Calculated here with LDA in GPAW 26.7.0 with local orbitals: minimum direct gaps of 15 crystals that contain phosphorus, one row per crystal. Structures were relaxed beforehand with PBEsol. The mean atomic mass is not a calculated result but follows directly from the formula.

| crystal | structure | mean atomic mass (u) | minimum direct gap (eV) |
|---|---|---|---|
| AlPO4 | I-4 | 20.3 | 5.99 |
| CaBe2P2 | P-3m1 | 24.0 | 1.35 |
| GaPO4 | I-4 | 27.4 | 5.21 |
| Mg2PCl | P-6m2 | 28.8 | 0.90 |
| CaMg2P2 | P-3m1 | 30.1 | 2.22 |
| Ba2SrP2O8 | R-3m | 42.5 | 5.38 |
| AlGa2P3 | P3m1 | 43.2 | 1.74 |
| Al3Ga2InP6 | Pm | 43.4 | 1.44 |
| AlGaAsP | P3m1 | 50.7 | 1.14 |
| SrPb2P2O8 | R-3m | 53.2 | 3.85 |
| Ga2InP3 | P3m1 | 57.9 | 0.80 |
| GaInP2 | Pmn2_1 | 61.6 | 0.89 |
| CaCd2P2 | P-3m1 | 65.4 | 0.81 |
| InP | zinc blende | 72.9 | 0.47 |
| BaSrPI | R3m | 95.7 | 1.32 |

At the top of the range sits AlPO4, with a minimum direct gap of 5.99 eV. InP is at the bottom with 0.47 eV. There is a general tendency for a larger minimum direct gap to come with a lower mean atomic mass. An exception is SrPb2P2O8 against Mg2PCl. Its minimum direct gap is larger (3.85 eV against 0.90 eV), yet its mean atomic mass is higher (53.2 u against 28.8 u). Mean minimum direct gap: 5.11 eV for the 4 crystals that contain oxygen, 1.19 eV for all others.